## Crystals of space group Fm-3m that contain bromine, calculated elastic constant C44, lattice parameter a, minimum direct gap and elastic constant C12

Logged here are 7 crystals of space group Fm-3m that contain bromine with their elastic constant C44, lattice parameter a, minimum direct gap and elastic constant C12, computed at the r2SCAN level using the unnamed code.

```
crystal,C44 (GPa),a (Å),minimum direct gap (eV),C12 (GPa)
Cs2InBiBr6,3.4,11.81,0.822,4.3
Cs2InSbBr6,4.2,11.67,0.260,4.7
Cs2ScInBr6,3.2,11.55,2.441,6.9
Cs2SeBr6,8.3,10.88,2.364,8.3
Rb2SeBr6,9.5,10.63,2.288,10.2
Cs2AlCuBr6,19.5,10.55,0.455,146.4
K2SeBr6,9.8,10.50,2.252,11.5
```

The lattice parameter a is largest for Cs2InBiBr6 (11.81 Å) and smallest for K2SeBr6 (10.50 Å). By and large, the elastic constant C12 falls as the lattice parameter a rises. Crystals whose lattice parameter a is larger tend to have an elastic constant C12 that is lower.

It does not hold for Cs2AlCuBr6 against K2SeBr6: lattice parameter a 10.55 Å against 10.50 Å, but elastic constant C12 146.4 GPa against 11.5 GPa, so the elastic constant C12 of Cs2AlCuBr6 is higher. In the series K2SeBr6 10.50 Å, Rb2SeBr6 10.63 Å, Cs2SeBr6 10.88 Å, only one element is swapped for the next one down its group, and the lattice parameter a increases at every step.